This table gives calculated values of the maximum shift of a host atom and maximum gap near the Fermi level for 13 hydrogen interstitials. All calculations were carried out with PBEsol in the unnamed plane-wave code.

```
crystal     crystal structure                                                                      defect  max. shift of a host atom (Å)  max. gap near the Fermi level (eV)
ThTi2O6                  C2/c                                            H interstitial, cell of 37 atoms                            0.3                               3.098
LiH2N                     I-4                                            H interstitial, cell of 65 atoms                            0.7                               2.876
Ba2HfTiO6               Fm-3m                                            H interstitial, cell of 41 atoms                            0.2                               2.629
Mg2ZnO3                 P-3m1                                            H interstitial, cell of 49 atoms                            0.4                               2.533
AlP               zinc blende                                            H interstitial, cell of 55 atoms                            0.7                               1.408
Zn3Al2SnO8                 Cm                                            H interstitial, cell of 29 atoms                            0.4                               1.272
HfSiC2                 P6_3mc  H interstitial, +0.8% biaxial strain in the (0001) plane, cell of 33 atoms                            0.8                               0.980
FeS2                     Pnnm                                            H interstitial, cell of 49 atoms                            0.1                               0.920
GaP                  wurtzite                                            H interstitial, cell of 37 atoms                            0.5                               0.822
Sr3P2                   P-3m1                                            H interstitial, cell of 31 atoms                            0.3                               0.706
Ga6AsP5                  P3m1                                            H interstitial, cell of 49 atoms                            0.6                               0.702
K2MnF4                 I4/mmm                                            H interstitial, cell of 29 atoms                            2.0                               0.521
MgNb2S4                  Pnnm                                            H interstitial, cell of 29 atoms                            0.1                               0.256
```

For this set of crystals, the maximum shift of a host atom neither rises nor falls consistently with the maximum gap near the Fermi level. Of the crystals in the table, the H interstitial in ThTi2O6 has the largest maximum gap near the Fermi level (3.098 eV) and the H interstitial in MgNb2S4 the smallest maximum gap near the Fermi level (0.256 eV). Of the crystals in the table, 4 contain oxygen. Their mean maximum gap near the Fermi level is 2.383 eV, whereas that of the rest is 1.021 eV.